All entries in the table come from LDA calculations in GPAW and give the electron affinity and minimum direct gap of 7 sheets that contain platinum. Before the property calculations, each structure was relaxed with rev-vdW-DF2.

| crystal | form | electron affinity (eV) | minimum direct gap (eV) |
|---|---|---|---|
| PtSnS4 | single layer | 5.2 | 1.6 |
| PtSe2 | single layer | 4.6 | 1.5 |
| PtSeS | 2 layers | 5.0 | 1.0 |
| PtSnSe2S2 | 2 layers | 5.0 | 0.9 |
| PtS2 | 4 layers | 5.2 | 0.9 |
| PtSn3Se8 | single layer | 5.2 | 0.9 |
| PtSnP2Se6 | 2 layers | 4.8 | 0.8 |

The table shows no clear relation between electron affinity and minimum direct gap. PtSnS4 has the largest minimum direct gap (1.6 eV) and PtSnP2Se6 the smallest minimum direct gap (0.8 eV).